The table below lists the lattice parameter a, Debye temperature and formation energy of 15 crystals of space group Pmmm that contain platinum, all calculated with PET-OMat-S in UPET 0.3.1.

```
crystal      a (Å)  elastic Debye temperature (K)  formation energy (eV/atom)
Al4NiPtIrRu  3.060                            406                       -0.84
AlFePtRh     3.349                            349                       -0.56
AlCoNiPt     3.608                            368                       -0.47
AlAgPtRh     3.534                            276                       -0.40
PtIrWMo      3.874                            392                       -0.28
Mn2NiPt      2.844                            315                       -0.20
MnFePdPt     3.661                            321                       -0.20
Fe2Ni2Pt3Ir  3.821                            348                       -0.16
Fe2Co3Ni2Pt  3.587                            427                       -0.09
NiPtW2       2.698                            304                       -0.06
PdPt3        2.801                            199                       -0.03
Co2CuPt      2.630                            366                        0.03
CoPdPtW      3.788                            353                        0.03
CoAgPdPt     3.845                            279                        0.12
CoPdPtRu     3.790                            366                        0.14
```

Of the crystals in the table, Fe2Co3Ni2Pt has the highest Debye temperature, at 427 K, and PdPt3 the lowest, at 199 K. Knowing the Debye temperature of a crystal here tells us little about its formation energy, since the two do not appear to be related in any clear way.